Calculations with PBEsol in VASP 6.6.1 give the mean nearest-neighbour distance and density shown here. The set holds 13 crystals of space group C2. One column is different. The mean atomic mass comes from the formula, not from the calculations.

| crystal | mean nearest-neighbour distance (Å) | mean atomic mass (u) | density (g/cm³) |
|---|---|---|---|
| Ga2In4As5P | 2.5216 | 84 | 5.380 |
| W2Mo4Si3 | 2.4102 | 93 | 8.887 |
| MgZnCd4O6 | 2.0461 | 53 | 6.000 |
| ZrHfTi2O8 | 1.9351 | 41 | 5.368 |
| YAl2Ga2InN6 | 1.9763 | 40 | 5.277 |
| Cd2TeSe | 2.6875 | 108 | 5.755 |
| Mg2Ge2SbAs3 | 2.5050 | 68 | 4.293 |
| TeSe2 | 2.5592 | 95 | 6.039 |
| KCrSb2S7 | 2.4470 | 51 | 3.063 |
| CdHg2Te3 | 2.7442 | 149 | 8.245 |
| Ba4Si7Ge | 2.6687 | 68 | 4.495 |
| In2Ag2Te3S | 2.5966 | 108 | 5.869 |
| V2ZnCdS7 | 2.1845 | 46 | 3.381 |

Density spans from 3.063 g/cm³ for KCrSb2S7 to 8.887 g/cm³ for W2Mo4Si3. So W2Mo4Si3 has the highest density and KCrSb2S7 the lowest density. Look at density and mean atomic mass side by side. A higher density usually comes with a higher mean atomic mass.

Take MgZnCd4O6 and Ga2In4As5P. MgZnCd4O6 has the higher density, 6.000 g/cm³ against 5.380 g/cm³. But its mean atomic mass is lower, 53 u against 84 u. Why is Ga2In4As5P less dense than MgZnCd4O6? Its atoms are heavier, but they take up more room. The volume per atom is 25.833 Å³ for Ga2In4As5P and 14.652 Å³ for MgZnCd4O6. Since density is mass over volume per atom, the larger volume decides it. Group the crystals by whether they contain sulfur. There are 3 that do, with a mean density of 4.104 g/cm³. The others have a mean of 5.974 g/cm³. Ga2In4As5P and YAl2Ga2InN6 have nearly the same density, 5.380 g/cm³ and 5.277 g/cm³. Their mean atomic mass differs clearly: 84 u against 40 u.